The table below lists the Poisson's ratio, estimated Vickers hardness and effective hole mass of 9 crystals of space group P3m1, calculated with PBEsol in VASP.

```
crystal     Poisson's ratio  estimated Vickers hardness (GPa)  hole mass (mₑ)
Ga6As5P              0.2422                               6.8            0.09
Ga2BP3               0.2326                               9.9            0.24
AlB2Sb2As            0.2212                               9.3            0.23
Al2BN3               0.2919                              16.9            0.83
Al4SbAs2P            0.2789                               5.4            0.27
Al2BSbP2             0.2517                               8.0            0.27
Al4Ga2As5P           0.2673                               6.1            0.21
AlB3P2N2             0.2394                              20.1            0.38
SiC                  0.1720                              28.1            0.57
```

Crystals with a higher estimated Vickers hardness generally have a larger effective hole mass as well. Compared with Al4SbAs2P, AlB2Sb2As has a higher estimated Vickers hardness (9.3 GPa versus 5.4 GPa) but a smaller effective hole mass (0.23 mₑ versus 0.27 mₑ), contrary to the general pattern. Averaged over the 6 crystals that contain phosphorus, the effective hole mass is 0.24 mₑ. The remaining crystals give a mean of 0.54 mₑ.